**Table of volume per atom and density, crystals of space group P3m1**

The table lists volume per atom and density for 9 crystals of space group P3m1. All values were calculated with LAK in VASP.

| crystal | volume per atom (Å³) | density (g/cm³) |
|---|---|---|
| AlGaInP3 | 22.797 | 3.7 |
| Si3GeC4 | 10.896 | 3.9 |
| GaAlAs2 | 23.746 | 4.3 |
| Si3SnC4 | 11.882 | 4.4 |
| SiGe5 | 23.525 | 4.6 |
| Ga3SbAsP | 25.127 | 4.8 |
| Si3PbC4 | 12.410 | 5.7 |
| HfSi2C3 | 12.950 | 5.8 |
| LuYO3 | 13.505 | 7.7 |

The volume per atom and the density show no clear relation in this table. Density is the mean atomic mass divided by the volume per atom. With mass in u and volume in Å³, multiply by 1.6605 to get g/cm³.